# Computed mean nearest-neighbour distance and effective electron mass of selected crystals that contain antimony

Calculations with PBEsol in VASP provide the mean nearest-neighbour distance and effective electron mass of the 10 crystals that contain antimony compiled below.

| crystal | structure | mean nearest-neighbour distance (Å) | electron mass (mₑ) |
|---|---|---|---|
| AuW2SbO8 | P2 | 1.8920 | 1.9 |
| Al3In2Sb2As3 | Cm | 2.5429 | 0.1 |
| Ca3SbN | Pm-3m | 2.6048 | 0.1 |
| Al4Bi2SbP | I-42m | 2.5227 | 0.3 |
| Cu3AgSb4S8 | Pm | 2.3476 | 0.6 |
| ScSbSe3 | Cc | 2.7157 | 0.4 |
| Al6Sb2AsP3 | C2 | 2.4431 | 0.3 |
| AgSbO2 | C2/m | 2.0568 | 0.7 |
| Mg3Sb2 | Pn-3m | 2.8621 | 0.2 |
| Mg3SbAs | C2/m | 2.7166 | 0.2 |

Across the table, mean nearest-neighbour distance and effective electron mass tend to run in opposite directions: crystals with a larger mean nearest-neighbour distance mostly have a smaller effective electron mass. ScSbSe3 and Al3In2Sb2As3 run counter to this trend. The mean nearest-neighbour distance is 2.7157 Å for ScSbSe3 and 2.5429 Å for Al3In2Sb2As3, whereas the effective electron mass is 0.4 mₑ and 0.1 mₑ, so that the effective electron mass of ScSbSe3 is larger despite its larger mean nearest-neighbour distance. The smallest mean nearest-neighbour distance in the table is that of AuW2SbO8 (1.8920 Å), and the largest mean nearest-neighbour distance is that of Mg3Sb2 (2.8621 Å).